Calculated band gaps for crystals that contain oxygen

We calculated the band gaps of 18 crystals that contain oxygen with PBE, using FLEUR MaX-R8.1. The table collects the results. Mean atomic mass is given for reference. It is determined by the formula, not computed.

| crystal | structure | band gap (eV) | mean atomic mass (u) |
|---|---|---|---|
| TiNbV2O8 | Cmmm | 0.00 | 30.89 |
| RuPb2O4 | I4/mmm | 0.00 | 82.78 |
| RuBiO3 | R3m | 0.00 | 71.61 |
| La2NiSiO6 | P4/mmm | 0.00 | 46.06 |
| RuO2 | rutile | 0.00 | 44.36 |
| Sr2NbRuO6 | I4/m | 0.00 | 46.52 |
| SrAgOF | P4/nmm | 0.38 | 57.62 |
| YFeO3 | R-3c | 0.65 | 38.55 |
| Ba4PbO5 | I4/mmm | 1.24 | 83.65 |
| TaAlGe2O6 | P4/mmm | 1.24 | 44.92 |
| TiGe2SnO6 | R3m | 1.43 | 40.78 |
| Ga2CdO4 | spinel | 1.60 | 45.12 |
| BaSrTi2O6 | P4/mmm | 1.78 | 41.67 |
| RbKHgO2 | I4mm | 2.06 | 71.43 |
| BaSrZrTiO6 | Pmmm | 2.28 | 46.00 |
| GeO2 | P6_222 | 3.03 | 34.88 |
| SrZrO3 | P4mm | 3.36 | 45.37 |
| Sr2ZrHfO6 | I4/m | 3.84 | 54.09 |

The 3 crystals that contain zirconium have a mean band gap of 3.16 eV. The others average 0.89 eV. The band gap and the mean atomic mass vary here without any clear connection.